**How crystals that contain molybdenum compare in volume per atom, formation energy and density of states near the Fermi level**

The volume per atom, formation energy and density of states near the Fermi level shown for these 15 crystals that contain molybdenum are calculated values, obtained with WC in SIESTA. Unlike the other columns, the mean atomic mass comes straight from the formula rather than from the calculations.

```
crystal            mean atomic mass (u)  volume per atom (Å³)  formation energy (eV/atom)  DOS within 0.2 eV of the Fermi level (states/eV per atom)
Hf2MoN3 (P-3m1)                    82.5                  11.0                      −1.616                                                        0.4
NiMo (P2/m)                        77.3                  13.0                       0.064                                                        0.9
WMoN2 (P3m1)                       77.0                  11.7                      −0.460                                                        0.6
TiMo (CsCl type)                   71.9                  15.5                      −0.062                                                        1.7
TiMo (C2/m)                        71.9                  15.9                       0.068                                                        1.2
AlCu2Mo (F-43m)                    62.5                  13.3                       0.172                                                        1.1
AlNi2Mo (Heusler)                  60.1                  12.6                      −0.209                                                        0.8
Nb3Mo2CN4 (Amm2)                   53.9                  10.5                      −1.134                                                        0.2
ZrNb2MoN4 (P2/m)                   53.6                  10.9                      −1.335                                                        0.3
Zr2MoN3 (P-3m1)                    53.4                  11.3                      −1.593                                                        0.5
ZrTi2MoSi4 (Pmmm)                  49.4                  15.2                      −0.468                                                        0.5
TiNb2MoN4 (P2/m)                   48.2                  10.3                      −1.392                                                        0.3
MoO2 (P4_2/mnm)                    42.6                  10.9                      −2.054                                                        0.3
TiVMoSi6 (P2)                      40.4                  13.3                      −0.590                                                        0.4
Ti2MoN3 (P-3m1)                    39.0                   9.6                      −1.662                                                        0.5
```

No other crystal in the table reaches the density of states near the Fermi level of TiMo (CsCl type), 1.7 states/eV per atom, and none falls below that of Nb3Mo2CN4, 0.2 states/eV per atom. Crystals with a higher density of states near the Fermi level tend to have a higher formation energy as well.

One pair that goes against it is Ti2MoN3 and Nb3Mo2CN4. Although Ti2MoN3 has the higher density of states near the Fermi level, 0.5 states/eV per atom compared with 0.2 states/eV per atom, its formation energy of −1.662 eV/atom is lower than the −1.134 eV/atom of Nb3Mo2CN4. Among the 3 crystals that contain niobium, the mean density of states near the Fermi level is 0.3 states/eV per atom, compared with 0.7 states/eV per atom among the others.